**Formation energy, linear thermal expansion coefficient at 300 K and density for a set of crystals of space group P-43m**

Below are formation energy, linear thermal expansion coefficient at 300 K and density for 8 crystals of space group P-43m, as obtained from calculations with PBEsol in VASP 6.6.1.

| crystal | formation energy (eV/atom) | linear thermal expansion at 300 K (×10⁻⁶/K) | density (g/cm³) |
|---|---|---|---|
| Cd4SeS3 | −0.600 | 4 | 5.061 |
| In4Sb3As | −0.092 | 5 | 5.657 |
| Mg4Te3Se | −0.908 | 4 | 3.690 |
| Y3ScNi4Bi4 | −0.715 | 11 | 9.011 |
| Al3BP4 | −0.381 | 3 | 2.487 |
| Nb3VFe4Sb4 | −0.371 | 7 | 8.617 |
| Al3BAs4 | −0.200 | 5 | 3.983 |
| Al3BN4 | −1.255 | 3 | 3.322 |

Density and linear thermal expansion coefficient at 300 K tend to move together here. Crystals with a higher density mostly show a larger linear thermal expansion coefficient at 300 K. Compared with Al3BAs4, Cd4SeS3 has a higher density (5.061 g/cm³ against 3.983 g/cm³) but a smaller linear thermal expansion coefficient at 300 K (4 ×10⁻⁶/K against 5 ×10⁻⁶/K), contrary to the tendency.